### Results for crystals that contain sulfur: density of states near the Fermi level and maximum atomic spin moment

I ran PBE calculations in CP2K 2026.2 for 14 crystals that contain sulfur, and the table gives their density of states near the Fermi level and maximum atomic spin moment. The geometries come from a prior relaxation carried out with PBEsol. Mean atomic masses are taken from the formulas and are not calculated results.

| crystal | DOS within 0.2 eV of the Fermi level (states/eV per atom) | mean atomic mass (u) | max. spin moment of an atom (μB) |
|---|---|---|---|
| Ga2FeS4 (P-42m) | 0.131 | 46.22 | 3.399 |
| TiCrAgS4 (P2/m) | 0.127 | 48.00 | 3.016 |
| RhMoS2O2 (Cmmm) | 0.724 | 49.16 | 0.000 |
| CrWS6 (P4/mmm) | 0.935 | 53.52 | 1.794 |
| NiCu2SnS4 (I-4) | 0.631 | 54.09 | 0.580 |
| La2TiMnS6 (Fm-3m) | 0.351 | 57.30 | 3.260 |
| La2TiCoS6 (Fm-3m) | 0.222 | 57.70 | 0.584 |
| La2VCoS6 (P4/mmm) | 0.862 | 58.01 | 0.000 |
| La2MnNiS6 (Fm-3m) | 0.340 | 58.38 | 3.206 |
| Ga2NiSe2S2 (C2) | 0.361 | 60.03 | 1.132 |
| YCrAsS (P4/nmm) | 0.235 | 61.97 | 3.411 |
| LaCrAsS (P4/nmm) | 0.215 | 74.47 | 3.563 |
| MnAu2GeS4 (I-42m) | 0.109 | 81.22 | 4.494 |
| LuCrAsS (P4/nmm) | 0.245 | 83.49 | 3.308 |

Crystals with a larger maximum atomic spin moment mostly have a lower density of states near the Fermi level. Against this trend, La2TiMnS6 has a density of states near the Fermi level of 0.351 states/eV per atom, which is higher than the 0.222 states/eV per atom of La2TiCoS6, although its maximum atomic spin moment of 3.260 μB is larger than the 0.584 μB of La2TiCoS6. Of the crystals in the table, CrWS6 has the highest density of states near the Fermi level, at 0.935 states/eV per atom, and MnAu2GeS4 has the lowest density of states near the Fermi level, at 0.109 states/eV per atom. The maximum atomic spin moment hardly differs between NiCu2SnS4 (0.580 μB) and La2TiCoS6 (0.584 μB), while the density of states near the Fermi level does: 0.631 states/eV per atom against 0.222 states/eV per atom.